**Table of minimum direct gap and ionisation energy: films that contain sulfur**

VASP calculations with HSE06 gave the minimum direct gap and ionisation energy of the 12 films that contain sulfur set out in the table. The crystal structures had been relaxed beforehand with PBEsol.

\begin{tabular}{lrrrr}
\hline
crystal & crystal structure & film & minimum direct gap (eV) & ionisation energy (eV) \\
\hline
BaS(110) & rock salt & 11.2 Å & 2.501 & 4.275 \\
RbLaS2(11-20) & R-3m & 8.5 Å & 3.476 & 4.917 \\
Mg5TeS4(100) & I-4m2 & 4.1 Å & 2.020 & 4.951 \\
Ge3TeSeS(11-20) & P3m1 & 4.0 Å & 1.564 & 5.145 \\
Cd2TeS(11-20) & P3m1 & 8.7 Å & 2.428 & 6.069 \\
CdHgSeS(11-20) & R3m & 8.5 Å & 1.908 & 6.167 \\
TaCuS3(001) & Pnma & 11.7 Å & 1.210 & 6.168 \\
VBS4(100) & I-4 & 5.1 Å & 1.596 & 6.415 \\
Zn3Se2S(10-10) & – & 10 Å, S at the surface & 3.062 & 6.484 \\
CdHgS2(11-20) & – & 8 Å, S at the surface & 2.323 & 6.511 \\
CdS(110) & zinc blende & 8.2 Å & 2.749 & 6.614 \\
Zn3Cd2Se2S3(11-20) & R3m & 8.0 Å & 3.083 & 6.647 \\
\hline
\end{tabular}

Ionisation energy and minimum direct gap do not appear to be connected in any clear way across these crystals. Of the crystals listed, Zn3Cd2Se2S3(11-20) has the highest ionisation energy, at 6.647 eV, whilst BaS(110) has the lowest, at 4.275 eV.